For 9 point defects in crystals that contain indium, the maximum shift of a host atom and outward shift of the neighbours were calculated in UPET 0.3.1 at the PET-OMAD-S+D3(BJ) level and are listed below.

```
crystal,crystal structure,defect,max. shift of a host atom (Å),mean outward shift of neighbours (Å)
ScInN2,R-3m,"N vacancy (next to 6 In), cell of 31 atoms",0.01,0.00
AlIn5As6,Cm,"As-on-In antisite (site 1 of 5), cell of 36 atoms",0.10,-0.08
InAlSb2,I-42d,"Al-on-Sb antisite, cell of 32 atoms",0.24,-0.12
In4Se3S,P3m1,"S vacancy, cell of 31 atoms",0.30,-0.30
AlInS3,R3c,"Al vacancy, cell of 29 atoms",0.35,0.00
InAgSe2,I-42d,"In vacancy, cell of 31 atoms",0.44,-0.43
In3SbP2,I-4m2,"P vacancy, cell of 29 atoms",0.65,-0.38
In2AsP,Pmm2,"In vacancy (site 6 of 6), cell of 23 atoms",0.70,-0.68
InSe,R3m,"In vacancy (site 2 of 2), −0.5% biaxial strain in the (0001) plane, cell of 27 atoms",1.32,-0.78
```

Of all entries, the In vacancy in InSe has the largest maximum shift of a host atom at 1.32 Å, while the N vacancy in ScInN2 has the smallest at 0.01 Å. Where outward shift of the neighbours is larger, maximum shift of a host atom is usually smaller. One exception: the Al vacancy in AlInS3 has the larger outward shift of the neighbours (0.00 Å against -0.12 Å for the Al-on-Sb antisite in InAlSb2), yet its maximum shift of a host atom (0.35 Å) is larger than that of the Al-on-Sb antisite in InAlSb2 (0.24 Å). The 3 crystals that contain selenium have a mean maximum shift of a host atom of 0.69 Å. The others average 0.34 Å.